Calculated work function, density of states near the Fermi level and surface energy of films with (100) faces

Using the unnamed code with r2SCAN, the work function, density of states near the Fermi level and surface energy were calculated for each of 13 films with (100) faces, and the table records the results.

| crystal | crystal structure | film | work function (eV) | DOS within 0.2 eV of the Fermi level (states/eV per atom) | surface energy (J/m²) |
|---|---|---|---|---|---|
| TiWO4(100) | Cmmm | 13.3 Å | 4.75 | 0.47 | 0.9 |
| TaW2Si6(100) | C2/m | 4.0 Å | 4.67 | 0.78 | 2.2 |
| AuSn2(100) | Pbca | 10.4 Å | 4.37 | 0.43 | 0.6 |
| W5Mo2(100) | Fmmm | 4.7 Å | 4.16 | 0.83 | 4.0 |
| VMoC(100) | I-4m2 | 4.2 Å | 4.14 | 0.67 | 2.1 |
| WMo5(100) | P2/m | 5.4 Å | 3.98 | 1.11 | 3.4 |
| SrCu2Sb2(100) | P4/nmm | 11.3 Å | 3.95 | 0.29 | 0.6 |
| In(100) | I4/mmm | 10.1 Å | 3.88 | 0.47 | 0.4 |
| LaCo2Ge2(100) | I4/mmm | 6.0 Å | 3.83 | 0.87 | 1.6 |
| Nb5W2(100) | I4/mmm | 6.4 Å | 3.74 | 1.09 | 3.1 |
| TiMoN(100) | Imma | 8.3 Å | 3.45 | 0.60 | 2.1 |
| Sc5GeTe4(100) | I4/m | 18.2 Å | 3.20 | 0.55 | 0.8 |
| CaNiGe(100) | P4/nmm | 6.2 Å | 3.15 | 0.55 | 0.9 |

Crystals with a higher surface energy mostly had a higher density of states near the Fermi level as well, though the tendency was not strict. One exception was TaW2Si6(100). Its surface energy of 2.2 J/m² was higher than the 1.6 J/m² of LaCo2Ge2(100), but its density of states near the Fermi level of 0.78 states/eV per atom was lower than the 0.87 states/eV per atom of LaCo2Ge2(100).